Crystals of four elements and their computed formation energy and minimum direct gap

For 13 crystals of four elements I ran r2SCAN calculations in VASP. The table shows the resulting formation energy and minimum direct gap. The mean atomic mass column comes straight from the chemical formula, not from the calculations.

```
crystal,formation energy (eV/atom),mean atomic mass (u),minimum direct gap (eV)
Cs2YAgF6 (Fm-3m),-3.24,57.66,4.0
ZrTi2GeO8 (I-42m),-3.05,32.30,3.1
Sr3Zr2PbO9 (P4/mmm),-3.01,53.10,2.2
LaSc2BiO6 (P4/mmm),-2.96,53.38,2.3
ScNb2GaO8 (C222),-2.95,35.71,2.5
Ba2SrTeO6 (R-3),-2.62,58.59,4.4
Mg2GeSnO6 (C2/m),-2.22,33.59,3.2
LiInSnO4 (Pmc2_1),-1.98,43.50,2.7
MgIn2SnO6 (P-6m2),-1.92,46.86,0.6
TaPbNO2 (P4/mmm),-1.76,86.83,0.9
SrAgSCl (P4/nmm),-1.59,65.75,1.7
K6NbVSe8 (R3),-1.28,63.14,1.6
AlGa3InSb5 (R3m),-0.22,95.98,0.2
```

I see a tendency for a larger minimum direct gap to come with a lower formation energy, with a few entries that don't follow it. It doesn't hold for every pair. For Mg2GeSnO6 I get a minimum direct gap of 3.2 eV and a formation energy of −2.22 eV/atom, for Sr3Zr2PbO9 a minimum direct gap of 2.2 eV and a formation energy of −3.01 eV/atom, so Mg2GeSnO6 has the larger minimum direct gap but its formation energy is higher. I get a mean minimum direct gap of 1.2 eV for the 3 crystals that contain indium and 2.6 eV for all others.